# Films with (100) faces that contain carbon: work function and density of states near the Fermi level

The following table collects calculated work function and density of states near the Fermi level for 19 films with (100) faces that contain carbon. We obtain them with PBEsol in SIESTA. PBE provides the relaxed crystal structures that these calculations start from.

| crystal | crystal structure | film | work function (eV) | DOS within 0.2 eV of the Fermi level (states/eV per atom) |
|---|---|---|---|---|
| Si2Ge2SnC(100) | Imm2 | 5.8 Å | 4.74 | 0.31 |
| LuNi2B2C(100) | I4/mmm | 7.0 Å | 4.03 | 0.52 |
| Ti4CN(100) | Cmmm | 3.5 Å | 3.26 | 1.00 |
| Ta4NbC5(100) | – | 9 Å, Ta at the surface | 3.91 | 0.29 |
| TiTa3NbC5(100) | – | 9 Å, Ti at the surface | 3.71 | 0.38 |
| HfTa3NbC5(100) | – | 9 Å, Hf at the surface | 3.44 | 0.41 |
| Nb2CN(100) | Imm2 | 9.0 Å | 3.61 | 0.59 |
| Ta3NbWC5(100) | – | 9 Å, W at the surface | 4.49 | 0.41 |
| Hf4CN(100) | Cmmm | 15.2 Å | 3.15 | 0.60 |
| Si2C(100) | Imm2 | 4.8 Å | 5.13 | 0.54 |
| Zr3Ta2C5(100) | R-3m | 11.2 Å | 4.24 | 0.48 |
| Ti5C2N3(100) | C2/m | 4.4 Å | 4.06 | 0.75 |
| Ta4Mo2SiC5(100) | – | 10 Å, Mo at the surface | 4.34 | 0.37 |
| TaNbCN(100) | Imm2 | 4.5 Å | 3.76 | 0.74 |
| Ta4Nb2SiC5(100) | – | 10 Å, Nb at the surface | 3.62 | 0.41 |
| Ta6SiC5(100) | – | 10 Å, Ta at the surface | 3.79 | 0.37 |
| Ti2SiC(100) | Pmn2_1 | 6.0 Å | 3.71 | 0.41 |
| Ti6CN5(100) | C2/m | 4.5 Å | 3.01 | 0.39 |
| Hf5C2N3(100) | R-3m | 8.3 Å | 4.54 | 0.46 |

We find no clear pattern between the density of states near the Fermi level and the work function in these crystals.